Crystals of two elements: density, minimum direct gap and shear modulus

Calculations with r2SCAN in the unnamed code were carried out for 8 crystals of two elements, and the resulting density, minimum direct gap and shear modulus are tabulated below.

| crystal | structure | density (g/cm³) | minimum direct gap (eV) | shear modulus (GPa) |
|---|---|---|---|---|
| Cu2S | Pn-3m | 4.5 | 1.657 | 2 |
| RbF | rock salt | 3.9 | 6.474 | 14 |
| Mg3Sb2 | P-3m1 | 4.0 | 1.778 | 19 |
| MgTe | NiAs type | 4.8 | 2.730 | 24 |
| Ta2O5 | Pmmn | 7.6 | 3.513 | 64 |
| Y2O3 | R-3c | 5.2 | 5.182 | 67 |
| Ge3N4 | Fd-3m | 6.6 | 2.712 | 182 |
| NbN | I4_1md | 8.2 | 0.849 | 245 |

Crystals with a higher shear modulus tend to have a higher density as well. RbF does not follow this tendency. Compared with Cu2S, it has the higher shear modulus (14 GPa against 2 GPa), but the lower density (3.9 g/cm³ against 4.5 g/cm³). The highest shear modulus in the table is found for NbN (245 GPa), the lowest for Cu2S (2 GPa).